The table lists the formation energy and volume per atom of 8 crystals of three elements, as calculated with PBE in VASP 6.6.1. The mean atomic mass is not a calculated result but follows from the formula.

| crystal | mean atomic mass (u) | formation energy (eV/atom) | volume per atom (Å³) |
|---|---|---|---|
| La7ZnFe2 (P4/mbm) | 114.9 | 0.00 | 28.6 |
| V9TlGe2 (Pmmm) | 67.3 | -0.10 | 14.2 |
| CdSnP2 (I-42d) | 73.3 | -0.11 | 26.2 |
| LuFe2C (P6_222) | 74.7 | -0.14 | 12.5 |
| In5As4P (I-4m2) | 90.5 | -0.23 | 29.0 |
| B5SbN6 (P3m1) | 21.7 | -0.50 | 7.4 |
| Li7AgO4 (R-3m) | 18.4 | -1.43 | 12.9 |
| Y2Pb2O7 (Fd-3m) | 64.0 | -1.83 | 14.4 |

A formation energy of 0.00 eV/atom is calculated for La7ZnFe2, the highest value in the table. The lowest, -1.83 eV/atom, belongs to Y2Pb2O7. The mean atomic mass mostly increases along with the formation energy. An exception is V9TlGe2: its formation energy is higher than that of In5As4P (-0.10 eV/atom against -0.23 eV/atom), yet its mean atomic mass is lower (67.3 u against 90.5 u).

Slightly too low densities are to be expected with PBE, since it usually gives volumes slightly larger than measured.